Results for point defects in crystals that contain carbon: defect formation energy and density of states near the Fermi level

The table lists the defect formation energy and density of states near the Fermi level of 9 point defects in crystals that contain carbon, calculated with PBEsol in VASP.

```
crystal,crystal structure,defect,defect formation energy (eV),DOS within 0.4 eV of the Fermi level (states/eV per atom)
Ti2SiC,Pmm2,"Si vacancy, +0.8% biaxial strain in the (001) plane, cell of 31 atoms",2.092,0.704
NbMoC2,P-3m1,"C interstitial, cell of 37 atoms",1.116,0.499
TaC,NiAs type,"C vacancy, cell of 35 atoms",1.277,0.478
TiWCS,P-6m2,"S vacancy (next to 6 W), cell of 31 atoms",0.856,0.391
NbC,I4/mmm,"C vacancy, −0.8% biaxial strain in the (001) plane, cell of 31 atoms",-1.054,0.368
Zr2CO,P4/mmm,"Zr vacancy (next to 4 C and 2 O), cell of 31 atoms",4.526,0.326
Ti3WC4,R-3m,"C vacancy (next to 6 Ti), cell of 31 atoms",0.913,0.323
Ti2CN,Amm2,"N vacancy (site 3 of 3), cell of 23 atoms",3.061,0.310
Si2Ge3C,Cm,"Ge-on-Si antisite (next to 2 C), cell of 36 atoms",0.246,0.100
```

The highest defect formation energy in the table belongs to the Zr vacancy in Zr2CO (4.526 eV), the lowest to the C vacancy in NbC (-1.054 eV). Knowing the defect formation energy of a crystal in this table says little about its density of states near the Fermi level.